# Calculated band gap, density and mean nearest-neighbour distance of crystals that contain scandium

For 11 crystals that contain scandium, the band gap, density and mean nearest-neighbour distance were calculated with PBE in VASP 6.6.1, and the results are collected in the following table. Unlike the other quantities, the mean atomic mass follows from the formula and is not a calculated result.

```
crystal                    mean atomic mass (u)  band gap (eV)  density (g/cm³)  mean nearest-neighbour distance (Å)
Y2ScInN4 (R3m)                            49.20            0.9              6.1                                 2.36
Sc2AlInN4 (I-4m2)                         35.97            1.5              5.3                                 2.15
Sc2AlBiO6 (R32)                           42.19            1.7              5.6                                 1.97
ScAl2InN4 (P-42m)                         33.72            2.2              4.4                                 1.98
ScHfRu2 (P4/mmm)                         106.40            0.0             10.5                                 2.79
ScMn2Sb2 (P-3m1)                          79.67            0.0              6.2                                 2.69
ScAl2Ga3N6 (P31m)                         32.68            2.6              4.6                                 1.94
ScInN2 (P-3m1)                            46.95            0.7              6.3                                 2.30
Sc2BN3 (P6_3mc)                           23.79            2.1              3.3                                 1.83
YScInN3 (P3m1)                            48.45            1.2              6.1                                 2.33
ScInO3 (cubic perovskite)                 41.55            0.0              5.1                                 2.20
```

Averaged over the 4 crystals that contain aluminium, the band gap amounts to 2.0 eV. For the rest of the table the corresponding mean is 0.7 eV. The mean nearest-neighbour distance and the band gap are broadly related in the opposite sense, a larger mean nearest-neighbour distance usually going with a smaller band gap. The tendency does not hold for Y2ScInN4 and ScInO3. Here Y2ScInN4 has the larger mean nearest-neighbour distance (2.36 Å, against 2.20 Å for ScInO3), but its band gap, 0.9 eV, is larger than the 0.0 eV found for ScInO3. Compared with measurement, band gaps from PBE are usually too small. Compared with measurement, PBE usually yields slightly larger volumes and therefore slightly lower densities.